**Net spin moment per atom and lattice parameter a in a set of crystals of space group Pm-3n**

The table below lists the net spin moment per atom and lattice parameter a of 11 crystals of space group Pm-3n, all of which were calculated with PBEsol in VASP.

```
crystal  net moment per atom (μB)  a (Å)
V3Al                          0.2   4.75
VSi3                          0.3   4.72
VPb3                          0.8   5.91
Mn3Si                         0.4   4.40
V3Ga                          0.0   4.72
Ti                            0.3   5.10
VGe3                          0.4   5.01
Mn3Ge                         0.6   4.47
Fe3Si                         1.5   4.44
CoMo3                         0.3   4.83
V3Cu                          0.2   4.65
```

In this table, the net spin moment per atom and the lattice parameter a do not seem to be related in any clear way. The mean lattice parameter a of the other crystals is 4.93 Å, while the 3 that contain silicon reach a mean of 4.52 Å.